# Crystals that contain silver: density of states near the Fermi level, mean nearest-neighbour distance and formation energy

Calculations with PBEsol in VASP gave the density of states near the Fermi level, mean nearest-neighbour distance and formation energy listed here. The table holds 14 crystals that contain silver.

```
crystal,structure,DOS within 0.2 eV of the Fermi level (states/eV per atom),mean nearest-neighbour distance (Å),formation energy (eV/atom)
Ti2GaAgO6,P4/mmm,0.25,2.0383,-1.881
InAg2IN2,I-4m2,0.32,2.3430,0.491
Ni2CuAgPd2,Amm2,1.20,2.4265,0.356
NbCoCuAg,Pmmm,0.86,2.5178,0.217
InCu4Ag,F-43m,0.38,2.5891,0.004
Nb5Ag3,C2/m,0.85,2.6321,0.293
Ag2AuPd2,Aea2,0.43,2.6424,0.127
In2Cu3Ag,Amm2,0.25,2.6580,0.050
CuAgSn2,Pnnm,0.34,2.6746,-0.011
HfAgGe,I4/mmm,0.25,2.6891,-0.443
In2NiCu2Ag3,Amm2,0.37,2.6967,0.017
Mg4AgAs3,P-6m2,0.26,2.7085,-0.211
CuAg2Sn,P2_1/m,0.25,2.7410,-0.003
Ag5Pt,P-3m1,0.30,2.8222,-0.014
```

Compare density of states near the Fermi level and formation energy. In most cases, the crystal with the higher density of states near the Fermi level also has the higher formation energy. The tendency does not hold for Ag2AuPd2 and InAg2IN2. The density of states near the Fermi level is 0.43 states/eV per atom for Ag2AuPd2 and 0.32 states/eV per atom for InAg2IN2. The formation energy is 0.127 eV/atom for Ag2AuPd2 and 0.491 eV/atom for InAg2IN2, so lower for Ag2AuPd2.